Density of states near the Fermi level, mean nearest-neighbour distance and maximum zone-centre phonon frequency without LO shift for a set of crystals of two elements

I calculated the density of states near the Fermi level, mean nearest-neighbour distance and maximum zone-centre phonon frequency without LO shift of 7 crystals of two elements with LDA in VASP 6.6.1, and the results are in the table below.

```
crystal     structure  DOS within 0.2 eV of the Fermi level (states/eV per atom)  mean nearest-neighbour distance (Å)  max. phonon at Γ, no LO shift (cm⁻¹)
HgTe        rock salt                                                      0.548                               2.9804                                  96.3
NbCu        CsCl type                                                      0.656                               2.6615                                 165.2
ZnAg           P4/mmm                                                      0.236                               2.6692                                 170.5
BaPd5          P6/mmm                                                      0.894                               2.7381                                 239.9
Al2Au    antifluorite                                                      0.301                               2.5836                                 269.9
WSi2           I4/mmm                                                      0.083                               2.5849                                 451.4
YB2            P6/mmm                                                      0.338                               2.1412                                 634.2
```

The mean nearest-neighbour distance ranges from 2.1412 Å for YB2 to 2.9804 Å for HgTe. Looking down the columns, the crystals with the higher maximum zone-centre phonon frequency without LO shift usually have the smaller mean nearest-neighbour distance. This does not hold for BaPd5 and NbCu. Although BaPd5 has a higher maximum zone-centre phonon frequency without LO shift, 239.9 cm⁻¹ against 165.2 cm⁻¹, its mean nearest-neighbour distance of 2.7381 Å is larger than the 2.6615 Å of NbCu.